We report the maximum zone-centre phonon frequency without LO shift, minimum optical phonon frequency and formation energy of 11 crystals that contain ruthenium. The values were obtained from HSE06 calculations in the unnamed code.

```
crystal     structure  max. phonon at Γ, no LO shift (cm⁻¹)  min. optical phonon at Γ (cm⁻¹)  formation energy (eV/atom)
CuRuMo2          Cmmm                                   248                             61.0                      0.2131
PtRu3      Cu3Au type                                   193                            138.7                      0.0758
Nb2CuRu          Cmmm                                   248                            122.5                     -0.0995
Al7Ru            Cmmm                                   372                            119.8                     -0.2122
VRuGe           P-6m2                                   298                             80.1                     -0.3135
Ti3Ru            Cmcm                                   335                            139.3                     -0.4478
Al3Ru2          P-3m1                                   368                            136.9                     -0.5629
IrRuO4           Cmmm                                   737                            210.9                     -0.8846
Ca2ScRuO6       Fm-3m                                   895                           -219.3                     -2.4848
Sr2ScRuO6       Fm-3m                                   849                           -124.9                     -2.5805
Ba2ScRuO6       Fm-3m                                   781                            119.8                     -2.5809
```

Of all crystals listed, Ca2ScRuO6 has the highest maximum zone-centre phonon frequency without LO shift (895 cm⁻¹), while PtRu3 has the lowest maximum zone-centre phonon frequency without LO shift (193 cm⁻¹). On the whole, the maximum zone-centre phonon frequency without LO shift and the formation energy move in opposite directions, with a higher maximum zone-centre phonon frequency without LO shift mostly matching a lower formation energy. A departure from this pattern appears for Al7Ru and Ti3Ru. The maximum zone-centre phonon frequency without LO shift is higher for Al7Ru (372 cm⁻¹) than for Ti3Ru (335 cm⁻¹), yet the formation energy is higher for Al7Ru (-0.2122 eV/atom) than for Ti3Ru (-0.4478 eV/atom). Another counterexample is Ca2ScRuO6. Although its maximum zone-centre phonon frequency without LO shift (895 cm⁻¹) is higher than that of Ba2ScRuO6 (781 cm⁻¹), its formation energy (-2.4848 eV/atom) is higher than that of Ba2ScRuO6 (-2.5809 eV/atom). Moving one element down its group gives the series Ca2ScRuO6 895 cm⁻¹, Sr2ScRuO6 849 cm⁻¹, Ba2ScRuO6 781 cm⁻¹, and the maximum zone-centre phonon frequency without LO shift drops at every step.

Negative entries in the table denote imaginary phonon frequencies. An imaginary frequency shows that the structure is not stable in this form.